**Computed lattice parameter a and formation energy of crystals of space group Pmm2**

For 7 crystals of space group Pmm2, the lattice parameter a and formation energy given here were computed with OFR2, using VASP 6.6.1.

| crystal | a (Å) | formation energy (eV/atom) |
|---|---|---|
| HfTi2VN4 | 2.946 | -1.71 |
| HfTi2MoN4 | 2.952 | -1.57 |
| Mo2AsN | 2.979 | -0.19 |
| HfTi2TaN4 | 2.991 | -1.74 |
| Mo2AsC | 3.000 | -0.04 |
| ZrHfTi2N4 | 3.046 | -1.87 |
| Mo2AsP | 3.244 | -0.46 |

Of the crystals in the table, Mo2AsP has the largest lattice parameter a, at 3.244 Å, and HfTi2VN4 has the smallest, at 2.946 Å. Whatever the formation energy, the lattice parameter a varies without any evident dependence on it in this set. Averaged over the 4 crystals that contain titanium, the lattice parameter a is 2.984 Å, against 3.074 Å for the rest.